For 6 crystals that contain gallium, the volume per atom and density given below were calculated with PBEsol, using ABINIT. Values of the mean atomic mass were not calculated but follow from the composition stated in the formula.

```
crystal            volume per atom (Å³)  density (g/cm³)  mean atomic mass (u)
GaInP2 (R3m)                       22.8            4.496                    62
GaN (wurtzite)                     11.4            6.109                    42
GaSb (I-4m2)                       22.9            6.952                    96
GaP (zinc blende)                  20.1            4.153                    50
GaSe (P6_3/mmc)                    24.1            5.116                    74
GaAs (Imm2)                        18.3            6.563                    72
```

The largest and smallest values of the volume per atom are those of GaSe (24.1 Å³) and GaN (11.4 Å³). Crystals with a larger volume per atom generally have a higher mean atomic mass as well. Contrary to this tendency, the mean atomic mass of GaInP2 (62 u) is lower than that of GaAs (72 u), even though the volume per atom of GaInP2 (22.8 Å³) is larger than that of GaAs (18.3 Å³). GaInP2 and GaSb differ little in volume per atom, 22.8 Å³ compared with 22.9 Å³, but considerably in mean atomic mass, 62 u compared with 96 u.